Computed surface energy, mean nearest-neighbour distance and ionisation energy of films that contain barium

Using the unnamed code with r2SCAN, the surface energy, mean nearest-neighbour distance and ionisation energy were calculated for 17 films that contain barium, and the table below presents them side by side.

| crystal | crystal structure | film | surface energy (J/m²) | mean nearest-neighbour distance (Å) | ionisation energy (eV) |
|---|---|---|---|---|---|
| BaTiAg2S4(010) | I222 | 7.0 Å | 0.263 | 2.427 | 5.84 |
| BaNiF6(11-20) | R-3m | 3.7 Å | 0.332 | 1.899 | 8.70 |
| BaZnF4(010) | Cmc2_1 | 21.8 Å | 0.350 | 2.101 | 7.54 |
| Ba2SrS3(010) | Immm | 9.3 Å | 0.384 | 3.080 | 4.49 |
| BaMoO4(001) | I4_1/a | 6.3 Å | 0.418 | 1.925 | 6.98 |
| Ba2HfO4(001) | I4/mmm | 20.0 Å | 0.587 | 2.265 | 3.83 |
| Ba4P2O(110) | Cmce | 13.0 Å | 0.601 | 2.816 | 2.42 |
| Ba3IrO6(010) | C2/m | 6.0 Å | 0.653 | 2.116 | 3.49 |
| BaSe(110) | rock salt | 9.3 Å | 0.655 | 3.167 | 4.10 |
| BaCdPF(100) | P4/nmm | 13.1 Å | 0.730 | 2.600 | 3.70 |
| Ba2FeBiO6(110) | Fm-3m | 8.7 Å | 0.754 | 2.092 | 5.09 |
| Ba2CdAs2(100) | Cmc2_1 | 9.1 Å | 0.784 | 2.866 | 3.43 |
| BaAgP(11-20) | P6_3/mmc | 11.1 Å | 0.835 | 2.755 | 3.43 |
| BaSrSi4(110) | C222_1 | 20.0 Å | 0.887 | 2.667 | 3.33 |
| BaSb2O6(11-20) | P-31m | 5.4 Å | 1.026 | 1.979 | 6.46 |
| Ba2SnPbO6(100) | I4/m | 11.8 Å | 1.093 | 2.165 | 6.16 |
| BaY2NiO5(100) | Immm | 3.7 Å | 1.148 | 2.168 | 4.02 |

The two ends of the table in ionisation energy are BaNiF6(11-20), with 8.70 eV, and Ba4P2O(110), with 2.42 eV, the former having the highest ionisation energy and the latter the lowest ionisation energy. As a tendency, the crystals whose ionisation energy is higher show a smaller mean nearest-neighbour distance, even if a few do not fit.

Compare Ba2SrS3(010) with Ba3IrO6(010): Ba2SrS3(010) has the higher ionisation energy, 4.49 eV against 3.49 eV, while its mean nearest-neighbour distance of 3.080 Å is larger than the 2.116 Å of Ba3IrO6(010). Averaged over the 3 crystals that contain fluorine, the ionisation energy comes to 6.65 eV. The remaining crystals give a mean of 4.50 eV. Ba3IrO6(010) and BaAgP(11-20) have nearly the same ionisation energy, 3.49 eV and 3.43 eV, yet their mean nearest-neighbour distance differs clearly, at 2.116 Å and 2.755 Å respectively.